The table below lists the mean nearest-neighbour distance and surface energy of 15 films that contain iron, all calculated with MACE-MPA-0 in MACE.

```
crystal	crystal structure	film	mean nearest-neighbour distance (Å)	surface energy (J/m²)
LaMnFeGe2(100)	I-4m2	4.1 Å	2.545	1.3
FeNi2Pd(100)	I4/mmm	3.6 Å	2.467	1.8
FeNiB2(010)	Pmc2_1	7.8 Å	1.914	2.3
FeNi2Pt2(10-11)	R-3m	9.1 Å	2.497	2.1
FeCoPt(100)	Imm2	3.9 Å	2.476	2.1
LiFe6Ge4(0001)	R-3m	19.2 Å	2.494	1.4
FeTe(11-20)	NiAs type	8.0 Å	2.557	0.6
CrFeSi2(001)	P2_1	9.0 Å	2.298	2.6
FeCoB2(100)	I-4m2	7.3 Å	1.925	2.7
FePd(11-20)	R-3m	6.8 Å	2.589	1.7
Fe3Co2Pd(100)	Cmmm	8.0 Å	2.469	1.9
GdFe2Ge2(100)	I4/mmm	4.0 Å	2.510	1.4
VFeSb(110)	half-Heusler	8.2 Å	2.372	1.3
FeCo(110)	CsCl type	11.9 Å	2.439	2.4
FeNi(10-10)	R-3m	5.8 Å	2.446	2.3
```

There is a general tendency for a larger mean nearest-neighbour distance to come with a lower surface energy, with some exceptions. An exception to this trend shows up with FeNi2Pt2(10-11) and VFeSb(110). Although FeNi2Pt2(10-11) has the larger mean nearest-neighbour distance of the two (2.497 Å against 2.372 Å), its surface energy is higher, at 2.1 J/m² against 1.3 J/m².